Listed here are 9 crystals of space group P-4m2 with their maximum zone-centre phonon frequency without LO shift and elastic constant C12, calculated at the MACE-MPA-0 level using MACE.

```
crystal,"max. phonon at Γ, no LO shift (cm⁻¹)",C12 (GPa)
Co3Cu3Sb2,198.7,108.3
NbVO4,616.5,259.3
RbTiCuN2,471.7,68.3
RbAlCuN2,505.7,29.9
Zr2InBiTe2,183.7,83.7
Fe4Ni7Pt5,242.7,172.0
Al2SbAs,310.4,27.5
Co3Ni3CuPt,246.1,145.9
Nb2Al3Co3,371.2,153.1
```

The maximum zone-centre phonon frequency without LO shift is highest for NbVO4 and lowest for Zr2InBiTe2, with values of 616.5 cm⁻¹ and 183.7 cm⁻¹. Sorting the crystals by elastic constant C12 does not bring their maximum zone-centre phonon frequencies without LO shift into any recognizable pattern.